**Crystals of space group R32: minimum direct gaps**

For 15 crystals of space group R32, minimum direct gaps were calculated with PBEsol using Quantum ESPRESSO 7.5. The results are listed below. Unlike the other columns, mean atomic mass follows from the formula alone.

| crystal | minimum direct gap (eV) | mean atomic mass (u) |
|---|---|---|
| LaYAl2O6 | 4.6 | 37.78 |
| KBe2BCl2O3 | 5.7 | 20.76 |
| AlBiO3 | 1.2 | 56.79 |
| Na2NbAsO6 | 1.9 | 30.98 |
| MgSnO3 | 2.3 | 38.20 |
| SrY2TiO6 | 2.4 | 40.93 |
| SrZrGa2O6 | 3.3 | 41.43 |
| RbLiTa2O6 | 2.3 | 55.03 |
| InBiO3 | 1.7 | 74.36 |
| CsBe2BO3F2 | 6.1 | 27.53 |
| Zr2CdHgS6 | 1.2 | 68.78 |
| YSc3B4O12 | 4.8 | 22.95 |
| KLiTa2O6 | 2.6 | 50.39 |
| NaLiTa2O6 | 3.1 | 48.78 |
| LaScAl2O6 | 3.9 | 33.38 |

The table shows a tendency for mean atomic mass to be lower where minimum direct gap is larger. An exception: SrZrGa2O6 has a minimum direct gap of 3.3 eV against 1.9 eV for Na2NbAsO6, so the larger value, but a mean atomic mass of 41.43 u against 30.98 u, which is higher. Replacing one element by the next heavier one in its group lowers minimum direct gap each time: NaLiTa2O6 3.1 eV, KLiTa2O6 2.6 eV, RbLiTa2O6 2.3 eV. Mean minimum direct gap is 5.5 eV for the 3 crystals that contain boron and 2.5 eV for the rest.